**Calculated density, mean nearest-neighbour distance and density of states near the Fermi level of crystals that contain tin**

Below are the density, mean nearest-neighbour distance and density of states near the Fermi level of 18 crystals that contain tin. They were calculated with r2SCAN. The program was VASP 6.6.1. The formula of each crystal gives its mean atomic mass. No calculation is involved in that value.

| crystal | structure | density (g/cm³) | mean nearest-neighbour distance (Å) | mean atomic mass (u) | DOS within 0.2 eV of the Fermi level (states/eV per atom) |
|---|---|---|---|---|---|
| InSn3 | Fm-3m | 7.173 | 3.2836 | 117.7 | 0.571 |
| AuSn | P4/mmm | 12.004 | 3.0509 | 157.8 | 0.425 |
| CuAg2Sn | Pmmn | 9.543 | 2.8587 | 99.5 | 0.275 |
| InAg4Sn2Sb | I4/mmm | 7.948 | 2.8498 | 113.2 | 0.460 |
| KSn2As2 | R-3m | 4.960 | 2.8327 | 85.3 | 0.331 |
| CuAg2Sn | Pmn2_1 | 9.547 | 2.8274 | 99.5 | 0.260 |
| ZnSn3S4 | Pm-3m | 5.092 | 2.8193 | 68.7 | 0.182 |
| Ag2PdSn | P2_1/m | 10.289 | 2.8140 | 110.2 | 0.334 |
| ZnSnSeS | P4/mmm | 5.660 | 2.7571 | 73.8 | 0.205 |
| CoSn | CsCl type | 9.563 | 2.7161 | 88.8 | 0.298 |
| Pd4GeSn | P-6m2 | 10.746 | 2.6302 | 102.8 | 0.443 |
| Ga5GeSn2 | P3m1 | 5.695 | 2.6144 | 82.3 | 0.397 |
| TiSnSe4 | Cmmm | 5.306 | 2.5739 | 80.4 | 0.199 |
| Ge3Sn | R3m | 5.396 | 2.5114 | 84.1 | 0.035 |
| Si5Ge2Sn | P3m1 | 3.759 | 2.4070 | 50.5 | 0.096 |
| Si2Ge3Sn2C | R3m | 4.927 | 2.3704 | 65.4 | 0.158 |
| Zr2Si3Sn2C3 | P3m1 | 5.422 | 2.1393 | 54.0 | 0.497 |
| MgZnSn2O4 | Pmmm | 5.959 | 2.1073 | 48.9 | 0.272 |

The mean nearest-neighbour distance ranges from 2.1073 Å for MgZnSn2O4 to 3.2836 Å for InSn3. The table shows a tendency. The mean atomic mass mostly grows with the mean nearest-neighbour distance. KSn2As2 and Pd4GeSn form an exception. KSn2As2 has the larger mean nearest-neighbour distance of the two, with 2.8327 Å against 2.6302 Å. Its mean atomic mass, however, is lower, with 85.3 u against 102.8 u.